### Results for films that contain silicon: electron affinity, minimum direct gap and ionisation energy

Listed below are 18 films that contain silicon together with their electron affinity, minimum direct gap and ionisation energy. These values were obtained from PBE calculations in VASP. The crystal structures used here had previously been relaxed with PBEsol.

\begin{tabular}{lrrrrr}
\hline
crystal & crystal structure & film & electron affinity (eV) & minimum direct gap (eV) & ionisation energy (eV) \\
\hline
Y2HfSiO7(010) & Cm & 9.2 Å & 1.8 & 4.018 & 5.685 \\
SiC(11-20) & wurtzite & 6.2 Å, H-capped & 1.9 & 3.410 & 5.298 \\
Si2GeSn(11-20) & P3m1 & 4.0 Å, H-capped & 2.9 & 2.707 & 5.416 \\
MgSiN2(110) & I-42d & 4.9 Å & 3.0 & 2.229 & 4.990 \\
SiGe3(11-20) & P3m1 & 5.9 Å, H-capped & 3.0 & 2.272 & 5.015 \\
Si2Ge3Sn(11-20) & P3m1 & 6.1 Å, H-capped & 3.2 & 1.466 & 4.681 \\
SiGe(110) & zinc blende & 7.8 Å, H-capped & 3.3 & 1.227 & 4.561 \\
SiGe2Sn(11-20) & R3m & 6.2 Å, H-capped & 3.4 & 1.439 & 4.683 \\
Si2N2O(010) & Cmc2\_1 & 11.0 Å & 3.4 & 3.276 & 6.569 \\
Si2Ge(11-20) & P-3m1 & 7.8 Å, H-capped & 3.5 & 1.201 & 4.657 \\
SiSn(010) & Cm & 8.4 Å, H-capped & 3.6 & 1.000 & 4.573 \\
Si3Ge(100) & Fmm2 & 9.7 Å, H-capped & 3.7 & 1.109 & 4.655 \\
Si2Sn(101) & I4\_1/amd & 8.0 Å, H-capped & 3.7 & 0.838 & 4.458 \\
Si3Sn(010) & Fmm2 & 19.2 Å, H-capped & 3.9 & 0.504 & 4.286 \\
ZnSiP2(11-20) & P3m1 & 3.7 Å & 4.2 & 1.864 & 5.749 \\
Si5C(100) & Imm2 & 3.5 Å & 4.3 & 1.382 & 5.188 \\
ZnSiN2(11-20) & P3m1 & 4.6 Å & 4.4 & 1.142 & 5.536 \\
Si6Ge3C(010) & Cm & 7.5 Å & 4.5 & 0.281 & 4.710 \\
\hline
\end{tabular}

- The ionisation energy ranges from 4.286 eV for Si3Sn(010) to 6.569 eV for Si2N2O(010).
- The data indicate that minimum direct gap and ionisation energy tend to increase together. A larger minimum direct gap is mostly accompanied by a higher ionisation energy.
- The tendency is not followed by SiGe(110) and Si6Ge3C(010). Here SiGe(110) has the larger minimum direct gap, 1.227 eV compared with 0.281 eV, while its ionisation energy of 4.561 eV is lower than the value of 4.710 eV for Si6Ge3C(010).
- For the 3 crystals in the table that contain nitrogen, the mean ionisation energy amounts to 5.698 eV. The remaining crystals average 4.908 eV.